## Results for crystals of space group P3m1 that contain phosphorus: density and lattice parameter a

The table lists the density and lattice parameter a of 9 crystals of space group P3m1 that contain phosphorus, calculated with CHGNet 0.3.0 in the chgnet package. Unlike the other columns, the mean atomic mass is fixed by the formula alone.

| crystal | density (g/cm³) | a (Å) | mean atomic mass (u) |
|---|---|---|---|
| GaAlP2 | 3.158 | 3.8874 | 39.7 |
| Al2GaP3 | 2.872 | 3.8916 | 36.1 |
| AlGa2P3 | 3.441 | 3.8920 | 43.2 |
| Ga3AsP2 | 4.435 | 3.9206 | 57.7 |
| Al2AsP | 3.016 | 3.9454 | 40.0 |
| Al3InP4 | 3.030 | 3.9615 | 40.0 |
| AlInP2 | 3.662 | 4.0072 | 50.9 |
| GaInP2 | 4.428 | 4.0091 | 61.6 |
| AlIn3As3P | 4.815 | 4.1845 | 78.4 |

Of all entries, AlIn3As3P has the largest lattice parameter a (4.1845 Å). The smallest belongs to GaAlP2 (3.8874 Å). Sorting by mean atomic mass shows a tendency: a higher mean atomic mass is usually paired with a larger lattice parameter a.

Ga3AsP2 departs from the tendency relative to Al3InP4: a higher mean atomic mass (57.7 u against 40.0 u) with a smaller lattice parameter a (3.9206 Å against 3.9615 Å). The 4 crystals that contain indium have a mean lattice parameter a of 4.0406 Å. The others average 3.9074 Å.